The table below lists the elastic constant C44, elastic constant C12 and Debye temperature of 11 crystals that contain oxygen, all calculated with MACE-MPA-0 in MACE 0.3.16.

| crystal | structure | C44 (GPa) | C12 (GPa) | elastic Debye temperature (K) |
|---|---|---|---|---|
| Sr3GaO | Pm-3m | 32.6 | 23.94 | 272.2 |
| SrO2 | I4/mmm | 33.2 | 52.55 | 406.2 |
| SrCaSn2O6 | P4/mmm | 70.7 | 79.65 | 531.6 |
| BaCaZr2O6 | Fm-3m | 69.4 | 80.66 | 548.8 |
| Sr2MgNb2PbO9 | P-3m1 | 66.0 | 87.32 | 470.7 |
| BaSrZrGeO6 | F-43m | 95.9 | 94.47 | 546.1 |
| NaRu2BiO6 | P4/mmm | 39.2 | 98.06 | 366.0 |
| Ga2CdO4 | R3m | 24.3 | 102.57 | 359.5 |
| Ba2TaGaO6 | Fm-3m | 103.4 | 111.14 | 445.9 |
| ScAlIn2O6 | P4/mmm | 32.9 | 125.19 | 448.9 |
| ZnIn2SnO6 | R3 | 44.9 | 126.08 | 404.5 |

In most cases, the crystals with a higher elastic constant C44 also show a higher Debye temperature. Exceptions exist. For Ba2TaGaO6, the elastic constant C44 is 103.4 GPa and the Debye temperature 445.9 K, for BaCaZr2O6 they are 69.4 GPa and 548.8 K, so the elastic constant C44 of Ba2TaGaO6 is higher while its Debye temperature is lower. The table spans Debye temperature values from 272.2 K for Sr3GaO up to 548.8 K for BaCaZr2O6.